The following table holds the mean nearest-neighbour distance, shear modulus and longitudinal speed of sound of 8 crystals that contain barium. All values come from calculations with rigid-ion Morse in LAMMPS.

```
crystal              mean nearest-neighbour distance (Å)  shear modulus (GPa)  longitudinal speed of sound (km/s)
Ba3SrZr4O12 (Im-3m)                                 2.27               102.33                                 7.3
BaSrO2 (P-3m1)                                      2.66                30.93                                 4.3
Ba3SrCa2O6 (P-62m)                                  2.54                33.22                                 4.7
Ba3Sr2CaO6 (P-62m)                                  2.58                31.81                                 4.5
BaGeO3 (R-3m)                                       2.06                69.27                                 5.9
BaSrZr2O6 (Fm-3m)                                   2.26               102.76                                 7.4
Ba4SrO5 (I4/m)                                      2.65                30.96                                 4.1
BaZrAl2O6 (P2_1/c)                                  1.84                71.35                                 7.1
```

The mean nearest-neighbour distance and the shear modulus tend to run in opposite directions: where the mean nearest-neighbour distance is larger, the shear modulus is usually lower. A case that does not fit is the comparison of Ba3SrZr4O12 (mean nearest-neighbour distance 2.27 Å, shear modulus 102.33 GPa) with BaGeO3 (mean nearest-neighbour distance 2.06 Å, shear modulus 69.27 GPa), where the larger mean nearest-neighbour distance is accompanied by a higher shear modulus. BaSrZr2O6 and BaZrAl2O6 also depart from the tendency. BaSrZr2O6 has the larger mean nearest-neighbour distance of the two, at 2.26 Å against 1.84 Å, yet its shear modulus of 102.76 GPa is higher than the 71.35 GPa of BaZrAl2O6.